For 7 crystals of space group Cm, the band gap, density and volume per atom were calculated with PBE. The calculations were run in the unnamed plane-wave code, and the results are collected in the table.

| crystal | band gap (eV) | density (g/cm³) | volume per atom (Å³) |
|---|---|---|---|
| ZrH5 | 0.00 | 4.0 | 6.73 |
| B3As | 0.00 | 3.9 | 11.49 |
| Mg13Cu3 | 0.00 | 2.6 | 19.98 |
| MoH6 | 0.16 | 3.1 | 7.87 |
| SiC7 | 1.17 | 3.3 | 6.95 |
| TaCl3F | 1.63 | 3.4 | 30.21 |
| Sc3Al13N16 | 3.71 | 3.2 | 11.33 |

Between density and band gap, no clear connection can be made out for these crystals.